Calculated band gap, density and mean nearest-neighbour distance of crystals of space group C2 that contain germanium

The band gap, density and mean nearest-neighbour distance were calculated for 10 crystals of space group C2 that contain germanium. The method is r2SCAN. The program is VASP. The calculations do not give the mean atomic mass. The formula does.

| crystal | mean atomic mass (u) | band gap (eV) | density (g/cm³) | mean nearest-neighbour distance (Å) |
|---|---|---|---|---|
| Ta3Si2Ge4 | 98.8 | 0.00 | 10.59 | 2.61 |
| V2Mo8Si3Ge3 | 73.2 | 0.00 | 8.49 | 2.52 |
| HfTiSi2Ge2 | 71.3 | 0.00 | 7.45 | 2.62 |
| Ti2WMoSi4Ge4 | 64.9 | 0.00 | 7.37 | 2.54 |
| Zn4Si3GeAs8 | 63.6 | 0.00 | 4.83 | 2.37 |
| Si8GeSn3 | 54.5 | 0.49 | 3.83 | 2.44 |
| Zr3Ge3N8 | 43.1 | 2.00 | 5.60 | 1.89 |
| Ti2Si3Ge | 42.1 | 0.00 | 4.84 | 2.55 |
| Ti2AlSi2Ge | 41.9 | 0.00 | 4.63 | 2.58 |
| Si2GeSnO8 | 31.3 | 4.11 | 3.44 | 1.66 |

The largest value of the density is 10.59 g/cm³, for Ta3Si2Ge4. The smallest is 3.44 g/cm³, for Si2GeSnO8. The mean atomic mass and the density tend to rise together. A higher mean atomic mass mostly goes with a higher density. The tendency does not hold for Zn4Si3GeAs8 and Zr3Ge3N8. The mean atomic mass of Zn4Si3GeAs8 is higher (63.6 u, against 43.1 u for Zr3Ge3N8). Its density is lower (4.83 g/cm³, against 5.60 g/cm³). Zn4Si3GeAs8 has heavier atoms, yet it is less dense than Zr3Ge3N8. The reason is that its atoms take up more room. The volume per atom is 21.878 Å³ for Zn4Si3GeAs8 and 12.778 Å³ for Zr3Ge3N8. Not every crystal in this list may be possible to make. The calculations do not decide this. Some exist only on paper.